# Computed densities of states near the Fermi level of crystals that contain silicon

For 10 crystals that contain silicon, I calculated the densities of states near the Fermi level with LDA in GPAW, and the results are in the table below. These calculations start from structures that had already been relaxed with PBE. Unlike the other columns, the mean atomic mass is simply worked out from the formula.

| crystal | structure | DOS within 0.2 eV of the Fermi level (states/eV per atom) | mean atomic mass (u) |
|---|---|---|---|
| Pt4SiGe3 | Pm | 0.3 | 128 |
| Pt4Si3Ge3 | P-6m2 | 0.4 | 108 |
| TaIrSi2 | Pmn2_1 | 0.4 | 107 |
| PdPtSiGe | P2_1/m | 0.3 | 101 |
| SrHfRu2Si2 | P4mm | 0.7 | 87 |
| TiNiPt2Si4 | Pm | 0.6 | 76 |
| TiPtSi2 | Pmn2_1 | 0.4 | 75 |
| BaSi2 | I4/mmm | 0.4 | 64 |
| V3Si | Pm-3n | 1.6 | 45 |
| Si2C | P3m1 | 0.2 | 23 |

As far as this table goes, knowing the mean atomic mass tells you little about the density of states near the Fermi level. Looking at density of states near the Fermi level, V3Si comes out highest at 1.6 states/eV per atom and Si2C lowest at 0.2 states/eV per atom.